Below, the band gaps are listed for 8 crystals of space group C2/m. These values were obtained from calculations with mBJ in VASP 6.6.1. The calculations were done on structures that had previously been relaxed with r2SCAN. The mean atomic mass is listed for reference. It follows from the formula and is not a result of the calculations.

```
crystal    mean atomic mass (u)  band gap (eV)
Zr2Al2O7                  31.67           4.79
MgV2O6                    24.69           3.33
NaLiY2S4                  42.00           3.05
Y3Ga4N7                   45.98           2.60
La2AlFeO6                 45.66           2.09
ScAlN2                    24.99           1.74
Pb2SeS                   131.36           1.08
Sn5PbTe6                 130.53           0.39
```

The largest band gap in the table is found for Zr2Al2O7 (4.79 eV), and the smallest for Sn5PbTe6 (0.39 eV). A tendency can be seen for the mean atomic mass to be lower where the band gap is larger.

Against this tendency, NaLiY2S4 has a larger band gap than ScAlN2 (3.05 eV against 1.74 eV) and still a higher mean atomic mass (42.00 u against 24.99 u). The mean band gap is 3.40 eV among the 3 crystals that contain oxygen and 1.77 eV among the others.